**Computed density and volume per atom across crystals of space group R-3**

This section collects density and volume per atom for 16 crystals of space group R-3. The values are results of PBE calculations carried out with VASP. Only the mean atomic mass is not a calculated quantity here. It is fixed by the formula.

| crystal | mean atomic mass (u) | density (g/cm³) | volume per atom (Å³) |
|---|---|---|---|
| K | 39 | 0.8 | 80.4 |
| Sr | 88 | 2.4 | 61.0 |
| MgBe2I6 | 89 | 3.7 | 39.6 |
| Sb | 122 | 5.7 | 35.3 |
| BiCl6 | 60 | 2.9 | 34.6 |
| LiY3 | 68 | 3.5 | 32.0 |
| Nb2MoTe6 | 116 | 6.5 | 29.5 |
| Bi6O | 181 | 10.9 | 27.7 |
| In6As | 109 | 6.6 | 27.6 |
| Sc | 45 | 2.8 | 26.9 |
| BeNiTe6 | 104 | 7.0 | 24.6 |
| GaAsSe3 | 76 | 5.3 | 23.8 |
| Si | 28 | 2.6 | 18.2 |
| CaAl6C | 27 | 2.5 | 17.4 |
| Na2MgSb2O6 | 37 | 4.4 | 14.0 |
| Si6N | 26 | 3.4 | 12.9 |

- There is a general tendency for the mean atomic mass to be higher in crystals whose density is higher.
- Not every pair follows the rule. For Na2MgSb2O6 the density is 4.4 g/cm³ and for Sr it is 2.4 g/cm³, yet the mean atomic mass of Na2MgSb2O6 (37 u) is lower than that of Sr (88 u).
- Sr is less dense than Na2MgSb2O6 even though its atoms are heavier. The reason is that they take up more room, with a volume per atom of 61.0 Å³ against 14.0 Å³, and density is the mean atomic mass divided by the volume per atom.
- The density ranges from 0.8 g/cm³ for K to 10.9 g/cm³ for Bi6O.